Computed maximum zone-centre phonon frequency without LO shift, band gap and minimum optical phonon frequency for crystals of space group P3m1 that contain sulfur

The following table gives maximum zone-centre phonon frequency without LO shift, band gap and minimum optical phonon frequency for 7 crystals of space group P3m1 that contain sulfur. The values were obtained from PBEsol calculations performed with the unnamed plane-wave code.

```json
[
  {"crystal": "MgZn3S4", "max. phonon at Γ, no LO shift (cm⁻¹)": 389.01, "band gap (eV)": 2.22, "min. optical phonon at Γ (cm⁻¹)": 51},
  {"crystal": "AlAgS2", "max. phonon at Γ, no LO shift (cm⁻¹)": 445.16, "band gap (eV)": 1.79, "min. optical phonon at Γ (cm⁻¹)": 47},
  {"crystal": "MgCd5S6", "max. phonon at Γ, no LO shift (cm⁻¹)": 362.26, "band gap (eV)": 1.29, "min. optical phonon at Γ (cm⁻¹)": 26},
  {"crystal": "Cd3HgS4", "max. phonon at Γ, no LO shift (cm⁻¹)": 293.25, "band gap (eV)": 0.51, "min. optical phonon at Γ (cm⁻¹)": 26},
  {"crystal": "Pb6Te2Se3S", "max. phonon at Γ, no LO shift (cm⁻¹)": 195.35, "band gap (eV)": 0.31, "min. optical phonon at Γ (cm⁻¹)": 26},
  {"crystal": "Sn3TeSeS", "max. phonon at Γ, no LO shift (cm⁻¹)": 190.60, "band gap (eV)": 0.00, "min. optical phonon at Γ (cm⁻¹)": 25},
  {"crystal": "Zn2Hg2TeS3", "max. phonon at Γ, no LO shift (cm⁻¹)": 315.70, "band gap (eV)": 0.00, "min. optical phonon at Γ (cm⁻¹)": 14}
]
```

Minimum optical phonon frequency and band gap broadly go together in this set, with a higher minimum optical phonon frequency usually matched by a larger band gap. In terms of minimum optical phonon frequency, MgZn3S4 (51 cm⁻¹) and Zn2Hg2TeS3 (14 cm⁻¹) mark the two ends of the range. Averaged over the 3 crystals that contain tellurium, the minimum optical phonon frequency is 22 cm⁻¹. For the remaining crystals the mean is 38 cm⁻¹.